Table of band gap and volume per atom for crystals that contain boron

The table holds band gap and volume per atom for 7 crystals that contain boron. The values come from r2SCAN calculations run in VASP 6.6.1.

\begin{tabular}{lrrr}
\hline
crystal & structure & band gap (eV) & volume per atom (Å³) \\
\hline
Pt3B & Pnma & 0.000 & 13.281 \\
BSbN2 & P-4m2 & 0.000 & 10.373 \\
TiTaVB3 & Imm2 & 0.000 & 11.151 \\
BSi2As & I-42d & 0.269 & 16.225 \\
GaB2As3 & Imm2 & 0.785 & 16.366 \\
BSb & wurtzite & 0.969 & 18.112 \\
CuBS2 & I-42d & 1.964 & 14.048 \\
\hline
\end{tabular}

Crystals with a larger band gap mostly have a larger volume per atom as well. The tendency fails for CuBS2 and GaB2As3. Although CuBS2 has the larger band gap (1.964 eV against 0.785 eV), its volume per atom is smaller (14.048 Å³ against 16.366 Å³).